## Ionisation energy, electron affinity and band gap across films with (0001) faces

What follows is a table of 11 films with (0001) faces. The ionisation energy, electron affinity and band gap in it were calculated at the LDA level with GPAW 26.7.0. Before these calculations, the structures had been relaxed with a different method, PBEsol.

| crystal | crystal structure | film | ionisation energy (eV) | electron affinity (eV) | band gap (eV) |
|---|---|---|---|---|---|
| Al2O3(0001) | R-3c | 10.8 Å | 6.998 | 2.06 | 4.9 |
| Y2O3(0001) | P-3m1 | 17.3 Å | 6.687 | 2.47 | 4.2 |
| SiO2(0001) | P3_221 | 5.5 Å | 8.261 | 4.64 | 3.6 |
| Ga2O3(0001) | R-3c | 9.0 Å | 7.274 | 4.38 | 2.9 |
| Si3N4(0001) | P6_3/m | 5.8 Å | 6.466 | 4.13 | 2.3 |
| GeO2(0001) | P3_121 | 5.7 Å | 8.439 | 6.37 | 2.1 |
| ScAl5O9(0001) | – | 13 Å, Sc at the surface | 3.211 | 1.24 | 2.0 |
| YIn3O6(0001) | – | 10 Å, Y at the surface | 4.161 | 2.33 | 1.8 |
| In2O3(0001) | – | 10 Å, In at the surface | 7.046 | 5.64 | 1.4 |
| Ge3N4(0001) | P6_3/m | 7.7 Å | 6.232 | 5.42 | 0.8 |
| SiGe(0001) | R-3m | 19.2 Å, H-capped | 4.624 | 3.92 | 0.7 |

As a rough rule, crystals with a higher ionisation energy here also tend to have a larger electron affinity, though not in every case. For Al2O3(0001) and Ge3N4(0001), the ionisation energy is 6.998 eV and 6.232 eV, and the electron affinity is 2.06 eV and 5.42 eV. Here the crystal with the higher ionisation energy has the smaller electron affinity, against the tendency. With an ionisation energy of 6.998 eV for Al2O3(0001) and 7.046 eV for In2O3(0001), the two are close in that respect, yet the electron affinity is quite different (2.06 eV versus 5.64 eV).